# Summary of computed density, band gap and mean nearest-neighbour distance for crystals that contain indium

For 9 crystals that contain indium, the density, band gap and mean nearest-neighbour distance were calculated with PBE+U using SIESTA 5.4.2. The results are given in the table below. The mean atomic mass in the table was obtained from the chemical formula and was not a result of the calculations.

| crystal | density (g/cm³) | band gap (eV) | mean atomic mass (u) | mean nearest-neighbour distance (Å) |
|---|---|---|---|---|
| Li4VInO6 (Cm) | 3.3 | 2.639 | 24 | 1.8426 |
| Na3LiVInO6 (P1) | 3.1 | 2.607 | 28 | 1.9488 |
| Na2Li2VInO6 (Cm) | 2.9 | 2.574 | 27 | 1.8808 |
| Ga2InCuO4 (P-6m2) | 6.4 | 0.000 | 48 | 2.0106 |
| LiInW2O8 (P2) | 7.0 | 2.781 | 51 | 1.9034 |
| InCuO2 (R-3m) | 6.0 | 0.242 | 53 | 1.9622 |
| NaLi3VInO6 (P1) | 3.3 | 2.793 | 25 | 1.8869 |
| ScInCu2O4 (C2/m) | 5.2 | 1.166 | 44 | 1.9467 |
| YV2InO8 (I-4) | 5.0 | 1.968 | 36 | 1.8493 |

In most cases, a higher mean atomic mass was accompanied by a larger mean nearest-neighbour distance. For LiInW2O8 and Na3LiVInO6, the relation was reversed: LiInW2O8 had the higher mean atomic mass (51 u, compared with 28 u), yet its mean nearest-neighbour distance (1.9034 Å) was smaller than that of Na3LiVInO6 (1.9488 Å). With 2.0106 Å, Ga2InCuO4 showed the largest mean nearest-neighbour distance of all entries. At the other end, the mean nearest-neighbour distance of Li4VInO6 was 1.8426 Å.